Grüneisen parameter, Debye temperature and formation energy across crystals that contain zinc

Table below has 8 crystals that contain zinc. Columns: Grüneisen parameter, Debye temperature and formation energy. All values calculated with PBEsol in VASP.

\begin{tabular}{lrrr}
\hline
crystal & Grüneisen parameter at 300 K & elastic Debye temperature (K) & formation energy (eV/atom) \\
\hline
ZnPt6Sn (Fm-3m) & 2.7 & 280 & -0.37 \\
ZnGeN2 (R-3m) & 2.3 & 590 & 0.06 \\
ZnNi (P4/mmm) & 2.0 & 420 & -0.27 \\
KZnAs (P6\_3/mmc) & 1.2 & 284 & -0.44 \\
K4ZnAsP (R3m) & 1.2 & 198 & -0.40 \\
MgZnBeTe3 (P3m1) & 0.7 & 225 & -0.47 \\
Zn2HgTeSe2 (P3m1) & 0.7 & 200 & -0.41 \\
ZnCd2HgS4 (P-4m2) & 0.5 & 223 & -0.54 \\
\hline
\end{tabular}

Most crystals here follow one pattern. The higher the formation energy, the larger the Grüneisen parameter. A few break it. ZnGeN2 and ZnPt6Sn go against this. Formation energy: 0.06 eV/atom for ZnGeN2, -0.37 eV/atom for ZnPt6Sn. Grüneisen parameter: 2.3 for ZnGeN2, 2.7 for ZnPt6Sn. So ZnGeN2 has the higher formation energy but the smaller Grüneisen parameter.

These calculations do not show whether all of these crystals can be made. Some exist only on paper.